Using UPET 0.3.1 and PET-OMat-S, the Debye temperature, formation energy and longitudinal speed of sound were calculated for 15 crystals that contain cobalt, as listed in the table below.

```
crystal      structure  elastic Debye temperature (K)  formation energy (eV/atom)  longitudinal speed of sound (km/s)
CoNiB2           I-4m2                          672.5                     -0.2934                                 7.7
Co6Pd2Si7Ge         Pm                          474.7                     -0.4703                                 6.3
CoNiW2Si8         P2/m                          432.0                     -0.1185                                 6.1
AlCo2Ni           Pmmm                          452.3                     -0.1729                                 5.9
Co2RhRu           P3m1                          465.3                      0.0890                                 5.9
Al2Co2Cu          R-3m                          427.6                      0.0159                                 5.8
Co9Ag             Amm2                          422.8                      0.1390                                 5.3
CoCu              Pmmn                          407.9                      0.1099                                 5.3
Co3Ru             C2/m                          459.9                      0.1455                                 5.3
Fe2CoPd           Pmma                          349.4                     -0.0274                                 5.1
CeFeCoP2         I-4m2                          378.6                     -1.0060                                 5.1
MnCoNiPt        P4/mmm                          387.9                     -0.1321                                 4.8
Co2Pt2SiGe3         Pm                          346.2                     -0.4225                                 4.8
CoCu2Ag           P2/m                          319.6                      0.2732                                 4.6
Co3AuSn4          P2/m                          252.9                     -0.0658                                 4.0
```

In this table, the formation energy and the longitudinal speed of sound show no clear relation. Averaged over the 3 crystals that contain copper, the formation energy is 0.1330 eV/atom. For the rest it is -0.1946 eV/atom.